I ran MACE-MPA-0+D3(BJ) calculations in MACE for 8 point defects in crystals that contain gallium. The table gives their outward shift of the neighbours and maximum shift of a host atom.

| crystal | crystal structure | defect | mean outward shift of neighbours (Å) | max. shift of a host atom (Å) |
|---|---|---|---|---|
| AlGa2As3 | I-4m2 | Ga-on-Al antisite, cell of 30 atoms | 0.011 | 0.01 |
| Ga2SeS | P-6m2 | Ga vacancy (next to 1 Ga and 3 Se), cell of 31 atoms | -0.470 | 0.82 |
| Ga3InN4 | P3m1 | N vacancy (site 2 of 4), cell of 31 atoms | -0.083 | 0.20 |
| Ga2O3 | C2/m | O vacancy (site 3 of 3), cell of 29 atoms | -0.047 | 0.38 |
| Ga4TeSeS2 | – | Ga vacancy (next to 1 Ga, 2 S and 1 Te), sheet, cell of 31 atoms | -0.296 | 1.56 |
| MnGa2O4 | spinel | Mn vacancy, cell of 27 atoms | 0.074 | 0.12 |
| AlGaIn2O6 | P-6m2 | Ga-on-In antisite, cell of 30 atoms | -0.132 | 0.13 |
| ZnGa4CdO8 | F-43m | O vacancy (next to 1 Cd and 3 Ga), cell of 27 atoms | -0.107 | 0.61 |

Maximum shift of a host atom and outward shift of the neighbours mostly move in opposite directions. Where the maximum shift of a host atom is larger, the outward shift of the neighbours is usually smaller. The O vacancy in Ga2O3 and the Ga-on-In antisite in AlGaIn2O6 go against this. The O vacancy in Ga2O3 has the larger maximum shift of a host atom, 0.38 Å against 0.13 Å. Yet its outward shift of the neighbours is larger, -0.047 Å against -0.132 Å. The Ga vacancy in Ga4TeSeS2 has the largest maximum shift of a host atom in the table, at 1.56 Å. The Ga-on-Al antisite in AlGa2As3 has the smallest, at 0.01 Å.